## Calculated refractive index at 589 nm with excitons and energy of the first bright exciton of crystals that contain fluorine

Calculated values of refractive index at 589 nm with excitons and energy of the first bright exciton for 9 crystals that contain fluorine are collected in the table. The calculations used HSE06+BSE in VASP 6.6.1. All structures come from an earlier relaxation with HSE06, a different method. The mean atomic mass is not a result of the calculations but follows directly from the formula.

```
crystal,"refractive index at 589 nm, with excitons",mean atomic mass (u),first bright exciton (eV)
CaPb3F8 (Pm-3m),1.94,67.81,4.80
CaPbF4 (P4/mmm),1.81,53.88,4.93
InPF6 (R-3),1.72,32.47,4.78
Ca3PbF8 (Pm-3m),1.68,39.95,5.62
BaSnF6 (R-3m),1.58,46.25,6.03
SrF2 (fluorite),1.56,41.87,7.72
BaGeF6 (R-3m),1.56,40.49,7.08
LiBF4 (Cmcm),1.36,15.62,8.82
NaBF4 (Cmcm),1.35,18.30,8.85
```

As a rule, a higher energy of the first bright exciton goes with a lower refractive index at 589 nm with excitons in this table. Against the trend, the refractive index at 589 nm with excitons of CaPb3F8 (1.94) is higher than that of InPF6 (1.72), even though the energy of the first bright exciton of CaPb3F8 is higher, 4.80 eV against 4.78 eV. CaPb3F8 shows the highest refractive index at 589 nm with excitons here (1.94), NaBF4 the lowest (1.35). Taking the 3 crystals that contain lead as one group, their mean refractive index at 589 nm with excitons is 1.81, against 1.52 for the rest.